Crystals of two elements: Debye temperature, bulk modulus, density and Young's modulus

Given below: Debye temperature, bulk modulus, density and Young's modulus of 12 crystals of two elements. All values were calculated with PET-OMat-S, using UPET 0.3.1.

```json
[
  {"crystal": "MnW3", "structure": "R-3m", "elastic Debye temperature (K)": 358.5, "bulk modulus (GPa)": 259, "density (g/cm³)": 16.6, "Young's modulus (GPa)": 307.66},
  {"crystal": "NiRu", "structure": "P4/mmm", "elastic Debye temperature (K)": 456.5, "bulk modulus (GPa)": 244, "density (g/cm³)": 10.8, "Young's modulus (GPa)": 282.41},
  {"crystal": "Co3Pd", "structure": "R-3m", "elastic Debye temperature (K)": 436.3, "bulk modulus (GPa)": 185, "density (g/cm³)": 9.7, "Young's modulus (GPa)": 228.07},
  {"crystal": "Nb5S4", "structure": "I4/m", "elastic Debye temperature (K)": 447.4, "bulk modulus (GPa)": 138, "density (g/cm³)": 6.2, "Young's modulus (GPa)": 194.53},
  {"crystal": "Cu3Ru", "structure": "C2/m", "elastic Debye temperature (K)": 361.3, "bulk modulus (GPa)": 171, "density (g/cm³)": 9.7, "Young's modulus (GPa)": 163.40},
  {"crystal": "NiCu7", "structure": "Fm-3m", "elastic Debye temperature (K)": 366.6, "bulk modulus (GPa)": 152, "density (g/cm³)": 9.0, "Young's modulus (GPa)": 148.51},
  {"crystal": "Cu3Ir", "structure": "I4/mmm", "elastic Debye temperature (K)": 293.0, "bulk modulus (GPa)": 181, "density (g/cm³)": 12.6, "Young's modulus (GPa)": 142.41},
  {"crystal": "Si3Sn", "structure": "P-4m2", "elastic Debye temperature (K)": 397.2, "bulk modulus (GPa)": 69, "density (g/cm³)": 3.5, "Young's modulus (GPa)": 105.54},
  {"crystal": "SiO2", "structure": "P3_121", "elastic Debye temperature (K)": 568.1, "bulk modulus (GPa)": 39, "density (g/cm³)": 2.5, "Young's modulus (GPa)": 93.74},
  {"crystal": "CoAu4", "structure": "I4/m", "elastic Debye temperature (K)": 140.3, "bulk modulus (GPa)": 136, "density (g/cm³)": 16.7, "Young's modulus (GPa)": 54.09},
  {"crystal": "Li2S", "structure": "Pnma", "elastic Debye temperature (K)": 441.0, "bulk modulus (GPa)": 40, "density (g/cm³)": 1.8, "Young's modulus (GPa)": 47.74},
  {"crystal": "SrHg", "structure": "CsCl type", "elastic Debye temperature (K)": 160.8, "bulk modulus (GPa)": 29, "density (g/cm³)": 7.4, "Young's modulus (GPa)": 44.33}
]
```

- In most cases, the crystal with the higher bulk modulus also has the higher Young's modulus.
- Counterexample: Cu3Ir and Nb5S4. Bulk modulus: 181 GPa and 138 GPa. Young's modulus: 142.41 GPa and 194.53 GPa. So Cu3Ir has the higher bulk modulus and yet the lower Young's modulus.
- Though Nb5S4 and CoAu4 differ little in bulk modulus (138 GPa against 136 GPa), their Young's moduli differ clearly (194.53 GPa against 54.09 GPa).